## Crystals of space group Pm that contain chlorine: effective electron mass, band gap and formation energy

Below are the effective electron mass, band gap and formation energy of 6 crystals of space group Pm that contain chlorine. They were calculated, not measured. The method was rev-vdW-DF2, and the program was VASP. The mean atomic mass depends only on the formula. It is not an output of the calculations.

```
crystal	mean atomic mass (u)	electron mass (mₑ)	band gap (eV)	formation energy (eV/atom)
Be4IBr6Cl	56.49	0.5	4.76	-1.2388
BaPbC2S2N2Cl2	53.16	0.8	2.81	-0.8183
Bi4SeS3Cl4	96.07	0.4	1.69	-0.7819
Bi4Se3SCl4	103.89	0.3	1.63	-0.7457
Ge3SnAsS2Cl	63.89	0.4	0.47	-0.3021
Ge2Sn2AsS2Cl	69.65	0.6	0.33	-0.3856
```

The effective electron mass ranges from 0.3 mₑ for Bi4Se3SCl4 to 0.8 mₑ for BaPbC2S2N2Cl2. The mean atomic mass and the effective electron mass tend to move in opposite directions. This holds for most entries. Compare Ge2Sn2AsS2Cl with Be4IBr6Cl. Ge2Sn2AsS2Cl has the higher mean atomic mass of the two, 69.65 u against 56.49 u. Its effective electron mass is still larger, 0.6 mₑ against 0.5 mₑ. This pair is an exception.

The results do not establish that all of these crystals can be made. Several may exist only on paper.